Values of change in volume per atom and distance to the site's neighbours for 8 point defects in crystals that contain indium follow. They were calculated with PBEsol in VASP 6.6.1.

```
crystal,crystal structure,defect,change in volume (%),mean distance to neighbours (Å)
Ga2In5N7,R3m,20% Ge,-2.877,1.9997
GaIn2Sb2As,Imm2,10% Cd,-0.463,2.7262
InFe3O6,R3,"Mn-doped, cell of 40 atoms",-0.244,1.9211
AlGa2In3As6,P3m1,"Ge-doped, cell of 36 atoms",-0.167,2.5017
InCuSe2,P3m1,"25% Cd, +1% biaxial strain in the (0001) plane",0.379,2.6474
KIn9Co2,P6/mmm,"Ni-doped, cell of 24 atoms",0.417,2.7311
ScIn3O6,R3,8.33% Cd,0.515,2.2728
YScInN3,Imm2,"C-doped, cell of 30 atoms",0.821,2.3477
```

No clear link between change in volume per atom and distance to the site's neighbours appears in these data.